## Crystals that contain palladium: computed Fermi velocity and density of states near the Fermi level

For 11 crystals that contain palladium, the Fermi velocity and density of states near the Fermi level given here come from AM05 calculations run in Elk 10.4.9. Before these calculations, all structures had been relaxed with PBEsol. The formula alone fixes the mean atomic mass, so this column is not a computed result.

```
crystal	structure	mean Fermi velocity (×10⁵ m/s)	DOS within 0.2 eV of the Fermi level (states/eV per atom)	mean atomic mass (u)
ScInPd2	Heusler	6.424	0.50	93.2
LuPd3	Cu3Au type	3.864	0.65	123.6
NiPdPtRu	Pmmm	2.859	1.50	115.3
InPdSn2	P-3m1	7.335	0.41	114.7
ScAlPd2	Heusler	6.320	0.48	71.2
ScPd3	Cu3Au type	3.619	0.71	91.1
Cd3Pd	Cu3Au type	12.174	0.31	110.9
Ti2ZnPd	P4/mmm	2.639	1.03	66.9
ScGaPd2	Heusler	6.251	0.49	81.9
FePd	CsCl type	2.673	1.54	81.1
TiPd3	Cu3Au type	2.045	0.58	91.8
```

A higher Fermi velocity generally goes with a lower density of states near the Fermi level across these crystals. The tendency does not hold for NiPdPtRu and TiPd3. With a higher Fermi velocity (2.859 ×10⁵ m/s against 2.045 ×10⁵ m/s), NiPdPtRu still has a higher density of states near the Fermi level (1.50 states/eV per atom against 0.58 states/eV per atom).